Calculated surface energy and mean nearest-neighbour distance of films that contain silicon

The 11 films that contain silicon in the table were treated with MACE-MPA-0 in MACE, and their surface energy and mean nearest-neighbour distance are given as calculated.

```
crystal          crystal structure    film  surface energy (J/m²)  mean nearest-neighbour distance (Å)
TiMoSi4(110)                  F222   8.0 Å                   2.38                                 2.49
WMoSi2C4(11-20)               P3m1   6.2 Å                   2.24                                 1.89
CoNiSi2(100)                Pmn2_1   7.9 Å                   2.05                                 2.25
WSi2(110)                   I4/mmm   9.1 Å                   2.01                                 2.54
ZrSi(001)                     Cmcm  13.2 Å                   1.89                                 2.57
Co3Si2(11-20)                P-6m2   5.6 Å                   1.86                                 2.29
Ni2SiGe(100)                Pmn2_1   8.5 Å                   1.58                                 2.31
Co2PdSi6(10-11)              P-3m1  12.4 Å                   1.21                                 2.31
NiRu2Si2Ge(110)             P4/mmm   4.2 Å                   1.21                                 2.45
SiC(010)                        Cm   8.4 Å                   1.14                                 1.72
LaCoSi(100)                 P4/nmm   8.0 Å                   1.10                                 2.46
```

The surface energy and the mean nearest-neighbour distance show no clear relation in this table. The surface energy ranges from 1.10 J/m² for LaCoSi(100) to 2.38 J/m² for TiMoSi4(110).